## Density and volume per atom for crystals that contain selenium, as calculated

Calculations with MACE-MPA-0 in MACE give the density and volume per atom for the 13 crystals that contain selenium in the table below.

```
crystal              density (g/cm³)  volume per atom (Å³)
Mg2Ge2Te3Se2S (Cm)             4.782                26.625
ZrWSe5 (I4mm)                  3.816                41.648
La2SnPbSe6 (I4/m)              6.077                29.444
GeSb2Te2Se2 (I-4m2)            6.014                28.768
Ga4Tl4Te6SeS (Amm2)            6.489                31.557
ZnCd2SeS2 (Imm2)               4.736                25.321
CdSeO4 (Pmn2_1)                4.947                14.286
Ge3Sn2Se4S (Cm)                5.397                24.714
Sc2Ge3Te3Se3 (C2/m)            5.356                26.144
Mg3SeS2 (Immm)                 3.189                18.745
MgPbSe2 (R-3m)                 6.348                25.467
CuGeBiSe (R3m)                 6.601                26.671
Zn4CdTe4Se (R-3m)              6.687                23.921
```

The volume per atom is largest for ZrWSe5, at 41.648 Å³, and smallest for CdSeO4, at 14.286 Å³. Knowing the volume per atom of a crystal in this table tells us little about its density. The density of a crystal is its mean atomic mass divided by its volume per atom. With the mass in u and the volume in Å³, multiplying by 1.6605 gives the density in g/cm³. With volumes per atom of 25.321 Å³ and 25.467 Å³, ZnCd2SeS2 and MgPbSe2 are almost alike in this respect, yet the density is 4.736 g/cm³ for the one and 6.348 g/cm³ for the other.